**Mean nearest-neighbour distance and lattice thermal conductivity at 300 K for crystals that contain magnesium**

For 13 crystals that contain magnesium I ran PET-OMat-S calculations in UPET 0.3.1. The table shows the resulting mean nearest-neighbour distance and lattice thermal conductivity at 300 K.

| crystal | mean nearest-neighbour distance (Å) | lattice thermal conductivity at 300 K (W/(m K)) |
|---|---|---|
| Ba2MgWO6 (Fm-3m) | 2.17 | 6.2 |
| Mg3P2 (P-3m1) | 2.59 | 2.3 |
| MgZnCd2Se4 (Amm2) | 2.57 | 5.4 |
| BaMg2As2 (P-3m1) | 2.85 | 4.3 |
| LiMgAs (half-Heusler) | 2.69 | 8.7 |
| MgHgSe2 (I-42d) | 2.63 | 1.0 |
| MgCdHgTe3 (P3m1) | 2.85 | 2.0 |
| Mg2SnO4 (Pbam) | 2.06 | 6.9 |
| LiMgP (half-Heusler) | 2.60 | 9.3 |
| MgZn3Se4 (P3m1) | 2.49 | 10.3 |
| MgGeN2 (R-3m) | 2.10 | 16.5 |
| MgMoN2 (P6_3/mmc) | 2.15 | 50.3 |
| MgSiN2 (R-3m) | 2.00 | 40.8 |

I see a tendency for a higher lattice thermal conductivity at 300 K to come with a smaller mean nearest-neighbour distance, with a few entries that don't follow it. It doesn't hold for every pair. For LiMgAs I get a lattice thermal conductivity at 300 K of 8.7 W/(m K) and a mean nearest-neighbour distance of 2.69 Å, for Mg3P2 a lattice thermal conductivity at 300 K of 2.3 W/(m K) and a mean nearest-neighbour distance of 2.59 Å, so LiMgAs has the higher lattice thermal conductivity at 300 K but its mean nearest-neighbour distance is larger. The 3 crystals that contain nitrogen have a mean lattice thermal conductivity at 300 K of 35.9 W/(m K), the others one of 5.6 W/(m K). MgMoN2 has the highest lattice thermal conductivity at 300 K in the table at 50.3 W/(m K), and MgHgSe2 has the lowest lattice thermal conductivity at 300 K at 1.0 W/(m K). Calculations of this kind don't tell you whether all of these crystals can actually be made, and some of them exist only on paper.